### Results for crystals of space group Pmm2 that contain nitrogen: density and lattice parameter a

This table gives calculated values, not measured ones: the density and lattice parameter a of 6 crystals of space group Pmm2 that contain nitrogen, obtained with MACE-MPA-0 in MACE. The mean atomic mass in the table follows from the formula and is not a calculated result.

| crystal | mean atomic mass (u) | density (g/cm³) | a (Å) |
|---|---|---|---|
| TaNb5N6 | 60.79 | 9.247 | 2.963 |
| GaAlN2 | 31.18 | 4.638 | 3.159 |
| YSc6AlN8 | 31.11 | 4.453 | 3.191 |
| YSc6GaN8 | 33.78 | 4.777 | 3.213 |
| YSc6InN8 | 36.59 | 5.019 | 3.249 |
| Ga2In2AsN3 | 60.75 | 6.195 | 3.558 |

Sorting by mean atomic mass leaves the lattice parameter a without a recognizable pattern. For TaNb5N6 and Ga2In2AsN3, the lattice parameter a differs clearly (2.963 Å and 3.558 Å), although the mean atomic mass is nearly the same (60.79 u and 60.75 u). Ga2In2AsN3 has the largest lattice parameter a in the table, at 3.558 Å, and TaNb5N6 the smallest, at 2.963 Å.